We calculate the formation energy, mean nearest-neighbour distance and band gap of 11 crystals that contain magnesium with LDA, running CP2K, and collect the results in this table. The calculations do not produce the mean atomic mass. We compute it from the formula.

```
crystal	mean atomic mass (u)	formation energy (eV/atom)	mean nearest-neighbour distance (Å)	band gap (eV)
MgZn (CsCl type)	45	-0.0212	2.808	0.00
MgSnO2 (P3m1)	44	-1.7928	2.044	0.00
MgSiSe3 (R-3)	58	-0.5979	2.481	0.66
MgTi2O5 (Cmcm)	25	-3.2930	1.875	2.84
MgCdSe2 (P-6m2)	74	-0.7743	2.613	0.00
Mg3Zn2S5 (I4/mmm)	36	-1.1653	2.528	0.42
Mg5ZnSeS5 (P2)	36	-1.2937	2.400	2.68
MgAg2C2O6 (R-3)	33	-1.4675	1.545	1.25
Mg4Te3Se (Pmm2)	70	-0.8972	2.675	1.85
MgCdCl4 (C2/m)	46	-1.6341	2.529	3.59
MgCdSe2 (P3m1)	74	-0.8479	2.581	1.16
```

The data show a tendency for the mean atomic mass to follow the mean nearest-neighbour distance, so crystals with a larger mean nearest-neighbour distance mostly show a higher mean atomic mass. The tendency does not hold for MgZn and MgCdSe2 (P3m1). Although MgZn has a larger mean nearest-neighbour distance (2.808 Å, against 2.581 Å for MgCdSe2 (P3m1)), its mean atomic mass of 45 u is lower than the 74 u of MgCdSe2 (P3m1).